Maximum zone-centre phonon frequency without LO shift, Debye temperature and density of crystals that contain gallium

The following table gives calculated values for the maximum zone-centre phonon frequency without LO shift, Debye temperature and density of 8 crystals that contain gallium. All values come from PET-OMat-S calculations performed in UPET.

```
crystal            max. phonon at Γ, no LO shift (cm⁻¹)  elastic Debye temperature (K)  density (g/cm³)
Y2Ga8Cu (P4/mmm)                                    210                          283.0            6.363
SrScGa8 (C2/m)                                      237                          233.2            5.628
AlGa2InSb4 (Pmm2)                                   311                          228.6            5.041
GaIn2SbN2 (Imm2)                                    517                          290.2            6.370
YSc3GaN5 (Cm)                                       605                          585.7            5.048
Ga2BAsP2 (I-4m2)                                    622                          443.8            4.345
Sc2AlGaO6 (R3)                                      657                          669.3            4.407
ScAl2GaN4 (Cm)                                      696                          658.4            3.919
```

As a rule, those crystals whose maximum zone-centre phonon frequency without LO shift is higher have a density that is lower. An exception is GaIn2SbN2 compared with SrScGa8. Its maximum zone-centre phonon frequency without LO shift is higher: 517 cm⁻¹ versus 237 cm⁻¹. Its density is higher: 6.370 g/cm³ versus 5.628 g/cm³. The density ranges from 3.919 g/cm³ for ScAl2GaN4 to 6.370 g/cm³ for GaIn2SbN2.